All values in the table are calculated. They cover the change in volume per atom and distance to the site's neighbours of 10 point defects in crystals that contain ruthenium and come from MACE-MPA-0 runs in MACE.

```
crystal	crystal structure	defect	change in volume (%)	mean distance to neighbours (Å)
RuAs2	Pnnm	Ir-doped, cell of 24 atoms	0.20	2.4997
Nb4AlRuC2	P-3m1	8.33% B	0.28	2.2331
Al8Cu6IrRu	Cmmm	8.33% Ni	-0.65	2.7251
TiRu3O8	Cmmm	N-doped, cell of 24 atoms	-0.15	1.8962
Al4CuRu	P4/mmm	25% Pt	1.16	2.6293
Rh3Ru7	P3m1	11.1% Fe	-0.35	2.7016
Sr2HfRuO6	I4/m	8.33% N	0.40	2.0172
RhRu9	P-6m2	11.1% Pd	0.84	2.7489
Al6CoRh2Ru3	Cmmm	Ir-doped, cell of 48 atoms	0.50	2.6233
LaRu2SbO6	R3	16.7% N	2.13	1.8183
```

Knowing the change in volume per atom of a crystal here says little about its distance to the site's neighbours.